### Work function and mean nearest-neighbour distance of films that contain niobium

For 12 films that contain niobium I computed work function and mean nearest-neighbour distance at the LDA level in SIESTA. The table gives the values.

| crystal | crystal structure | film | work function (eV) | mean nearest-neighbour distance (Å) |
|---|---|---|---|---|
| NbO(110) | Pm-3m | 6.9 Å | 2.80 | 1.978 |
| Ti2NbN3(001) | I4/mmm | 6.4 Å | 3.28 | 2.070 |
| NbB(001) | – | 8 Å, Nb at the surface | 3.58 | 2.056 |
| Nb3Re2Mo4(10-10) | – | 12 Å, Re at the surface | 4.20 | 2.578 |
| Nb3V2B5(001) | – | 8 Å, V at the surface | 4.25 | 2.025 |
| Ti3Nb2Ge10(001) | – | 11 Å, Nb at the surface | 4.30 | 2.607 |
| NbC(110) | zinc blende | 3.4 Å | 4.38 | 2.005 |
| TiNbNi2Si4(100) | – | 8 Å, Nb at the surface | 4.47 | 2.370 |
| NbNi3(100) | Pmmn | 6.3 Å | 4.63 | 2.460 |
| Ta2NbPN2(10-10) | – | 9 Å, P at the surface | 4.93 | 2.148 |
| TiNbO4(100) | – | 10 Å, O at the surface | 5.04 | 1.915 |
| Nb2Sn3O10(110) | – | 7 Å, Nb at the surface | 5.97 | 1.937 |

The largest mean nearest-neighbour distance in the table belongs to Ti3Nb2Ge10(001) (2.607 Å), the smallest to TiNbO4(100) (1.915 Å). I see no clear relation between the mean nearest-neighbour distance and the work function in this table. The mean nearest-neighbour distance hardly separates NbO(110) from NbC(110) (1.978 Å against 2.005 Å). The work function, however, does: 2.80 eV for NbO(110), 4.38 eV for NbC(110).